### Crystals that contain zinc: density, volume per atom and band gap

Calculations with the unnamed code at the r2SCAN level have now been completed for 19 crystals that contain zinc, and the table gives their density, volume per atom and band gap.

| crystal | structure | density (g/cm³) | volume per atom (Å³) | band gap (eV) |
|---|---|---|---|---|
| Mg3ZnS4 | I-42m | 2.53 | 21.88 | 3.72 |
| ZnS | wurtzite | 4.13 | 19.59 | 2.78 |
| ZnS | P6_3/mmc | 4.08 | 19.85 | 1.95 |
| ZnS2 | Pa-3 | 4.08 | 17.55 | 1.93 |
| ZnSe | zinc blende | 5.27 | 22.73 | 1.87 |
| ZnSiP2 | I-42d | 3.41 | 18.91 | 1.56 |
| MgZn7O8 | Cm | 5.36 | 11.80 | 1.54 |
| ZnGeP2 | I-42d | 4.17 | 19.89 | 1.49 |
| ZnO | NiAs type | 6.87 | 9.83 | 1.36 |
| ZnSnN2 | R-3m | 7.87 | 11.19 | 1.19 |
| ZnSe2 | Pa-3 | 5.91 | 20.91 | 1.18 |
| BaZnPF | P4/nmm | 5.15 | 20.36 | 0.72 |
| ZnS | rock salt | 4.99 | 16.21 | 0.15 |
| Cu2ZnSnSe4 | I-4 | 5.63 | 23.11 | 0.08 |
| Zn2As | I4/mmm | 6.72 | 16.95 | 0.00 |
| ZnGaAs2 | I-42d | 5.27 | 22.45 | 0.00 |
| ZnCd3Ni | Pm-3m | 6.52 | 23.49 | 0.00 |
| ZnCu | P4/mmm | 8.60 | 12.45 | 0.00 |
| Zn4CdAs3 | P4/mmm | 6.04 | 20.59 | 0.00 |

For MgZn7O8 and ZnGaAs2, the density is about the same (5.36 g/cm³, 5.27 g/cm³), while the band gap differs clearly (1.54 eV, 0.00 eV). With some exceptions, the crystals whose density is higher show a smaller band gap.

The trend does not hold for ZnO and ZnGaAs2. Although ZnO has the higher density (6.87 g/cm³ against 5.27 g/cm³), its band gap is larger: 1.36 eV against 0.00 eV. Another exception concerns MgZn7O8 and ZnS (rock salt). With 5.36 g/cm³ against 4.99 g/cm³, MgZn7O8 has the higher density of the two, but its band gap (1.54 eV) is larger than that of ZnS (rock salt) (0.15 eV). For the rest of the table the mean band gap is 1.34 eV, whereas the 3 crystals that contain arsenic average 0.00 eV.